Calculated maximum gap near the Fermi level and maximum atomic spin moment for point defects in crystals that contain selenium

The table below holds calculated values of maximum gap near the Fermi level and maximum atomic spin moment for 6 point defects in crystals that contain selenium. All of them come from LDA runs in GPAW. The structures come from a prior relaxation with PBE+D3(BJ).

```
crystal,crystal structure,defect,max. gap near the Fermi level (eV),max. spin moment of an atom (μB)
Al2SeS,P-6m2,"P-doped, cell of 72 atoms",0.7,0.12
Se2S7,P1,12.5% As,0.9,0.21
ZrSe2,CdI2 type,"Se vacancy, cell of 26 atoms",0.4,0.00
Sn3SeS5,P3m1,"As-doped, cell of 36 atoms",0.4,0.16
SeO2,Pmc2_1,"P-doped, cell of 24 atoms",1.0,0.23
W2Se3S,P3m1,"Se-on-W antisite (next to 6 Se), cell of 24 atoms",0.3,0.00
```

In most pairs of crystals, the one with the larger maximum atomic spin moment also has the larger maximum gap near the Fermi level. As-doped Sn3SeS5 breaks the pattern relative to P-doped Al2SeS. Its maximum atomic spin moment is larger (0.16 μB against 0.12 μB), and still its maximum gap near the Fermi level is smaller (0.4 eV against 0.7 eV).